For 13 crystals of four elements, the mean nearest-neighbour distance and formation energy were calculated with PET-OMat-S+D3(BJ) using UPET, and the results are given in the table. The column of mean atomic masses is given by the formula of each crystal rather than by the calculations.

| crystal | structure | mean nearest-neighbour distance (Å) | mean atomic mass (u) | formation energy (eV/atom) |
|---|---|---|---|---|
| NbBiSe2S2 | Pm | 2.53 | 87.32 | -0.5792 |
| Al3InAs2P2 | Pm | 2.42 | 50.94 | -0.3832 |
| Cs2Cd3P2Se | P6/mmm | 3.00 | 93.00 | 0.1588 |
| TaCu3Se3S | R3m | 2.35 | 80.07 | -0.4696 |
| Sc2AlInN4 | Pmm2 | 2.17 | 35.97 | -1.2697 |
| Al2Ga2AsP3 | Pm | 2.37 | 45.16 | -0.4498 |
| ScAlInN3 | Imm2 | 2.12 | 38.13 | -1.0061 |
| YSc6InN8 | C2/m | 2.24 | 36.59 | -1.7863 |
| Ga2Tl2Se3S | P3m1 | 2.57 | 102.15 | -0.3273 |
| ZrHfSnSe6 | P3m1 | 2.69 | 95.81 | -1.0188 |
| ScSb3Te4Se2 | R3m | 2.90 | 107.86 | -0.4259 |
| Al4TeSeS2 | P3m1 | 2.44 | 47.33 | -0.6383 |
| AlAuSeS | Pmm2 | 2.51 | 83.75 | -0.3120 |

The mean nearest-neighbour distance is largest for Cs2Cd3P2Se (3.00 Å) and smallest for ScAlInN3 (2.12 Å). Crystals with a larger mean nearest-neighbour distance tend to have a higher mean atomic mass as well.

One deviation is seen for Cs2Cd3P2Se compared with Ga2Tl2Se3S: the mean nearest-neighbour distance is larger for Cs2Cd3P2Se (3.00 Å) than for Ga2Tl2Se3S (2.57 Å), whereas the mean atomic mass of Cs2Cd3P2Se (93.00 u) is lower than that of Ga2Tl2Se3S (102.15 u). A similar mean nearest-neighbour distance does not imply a similar mean atomic mass, as shown by TaCu3Se3S (2.35 Å, 80.07 u) and Al2Ga2AsP3 (2.37 Å, 45.16 u).